For 7 films that contain gallium, the mean nearest-neighbour distance and surface energy given here were obtained from MACE-MPA-0+D3(BJ) calculations carried out with MACE.

| crystal | crystal structure | film | mean nearest-neighbour distance (Å) | surface energy (J/m²) |
|---|---|---|---|---|
| GaPO4(100) | I-4 | 9.9 Å | 1.59 | 0.97 |
| Al2GaN3(010) | Imm2 | 18.7 Å | 1.88 | 2.59 |
| Ga2PN(100) | Pmn2_1 | 3.5 Å | 1.96 | 0.68 |
| Sc2GaInO6(10-10) | P-3m1 | 8.7 Å | 2.04 | 1.14 |
| Ga2SbP(100) | Pmn2_1 | 8.3 Å | 2.42 | 0.61 |
| Al4GaSb4P(11-20) | R3m | 6.4 Å | 2.54 | 0.68 |
| GaSb(10-10) | wurtzite | 15.2 Å | 2.63 | 0.60 |

The surface energy and the mean nearest-neighbour distance tend to move in opposite directions: where the surface energy is higher, the mean nearest-neighbour distance is mostly smaller. This is not without exceptions. Al2GaN3(010), whose surface energy of 2.59 J/m² is higher than that of GaPO4(100) (0.97 J/m²), has a mean nearest-neighbour distance of 1.88 Å, which is larger than the 1.59 Å of GaPO4(100). Among the entries, Al2GaN3(010) has the highest surface energy at 2.59 J/m², while GaSb(10-10) has the lowest, at 0.60 J/m². A mean surface energy of 0.63 J/m² is found for the 3 crystals that contain antimony, against 1.34 J/m² for all other entries.